### Computed minimum direct gap and effective electron mass for crystals of space group C2/m that contain sulfur

For 8 crystals of space group C2/m that contain sulfur, we calculate the minimum direct gap and effective electron mass with PBE+D3(BJ), running the calculations in VASP 6.6.1, and collect the results in the table below. The formula alone fixes the mean atomic mass, so this column is not a computed result.

```
crystal      mean atomic mass (u)  minimum direct gap (eV)  electron mass (mₑ)
Mg3Bi2S2Cl8                    56                      2.0               0.937
Zn3Bi2S2Cl8                    64                      2.8               0.758
CdSbS3                         66                      1.2               0.208
InSbS3                         67                      1.2               0.359
PtSn3S8                        67                      1.1               0.548
Cd3Bi2S2Cl8                    74                      2.8               0.792
HfPt3S8                        85                      1.0               0.481
Hg3Bi2S2Cl8                    91                      3.0               1.510
```

The effective electron mass ranges from 0.208 mₑ for CdSbS3 up to 1.510 mₑ for Hg3Bi2S2Cl8. Where the minimum direct gap is larger, the effective electron mass tends to be larger too. Compare CdSbS3 with HfPt3S8. The minimum direct gap is larger for CdSbS3, 1.2 eV against 1.0 eV, and still the effective electron mass of CdSbS3 is smaller: 0.208 mₑ against 0.481 mₑ. The effective electron mass climbs steadily down the group, as the series Zn3Bi2S2Cl8 0.758 mₑ, Cd3Bi2S2Cl8 0.792 mₑ, Hg3Bi2S2Cl8 1.510 mₑ shows.